Here we have 6 crystals of space group I4/mmm that contain selenium, and for each one the table lists the maximum zone-centre phonon frequency without LO shift and lattice parameter c, all calculated with WC in SIESTA.

```
crystal,"max. phonon at Γ, no LO shift (cm⁻¹)",c (Å)
Bi2SeO2,443.77,12.28
BaLi2Se2,416.90,13.43
BaAu2Se2,157.92,13.74
Cd3Te2Se,135.90,17.84
Pb3Te2Se,118.05,19.09
Sn3Te2Se,105.95,18.67
```

Nothing in the table has a maximum zone-centre phonon frequency without LO shift above that of Bi2SeO2, 443.77 cm⁻¹, or below that of Sn3Te2Se, 105.95 cm⁻¹. As a rough rule in this table, a higher maximum zone-centre phonon frequency without LO shift goes along with a smaller lattice parameter c, with some exceptions. One exception is Pb3Te2Se against Sn3Te2Se: Pb3Te2Se has the higher maximum zone-centre phonon frequency without LO shift (118.05 cm⁻¹ against 105.95 cm⁻¹), yet its lattice parameter c is larger, 19.09 Å against 18.67 Å. Here's one grouping: 3 crystals that contain tellurium, with a mean maximum zone-centre phonon frequency without LO shift of 119.97 cm⁻¹, and the others, with a mean of 339.53 cm⁻¹.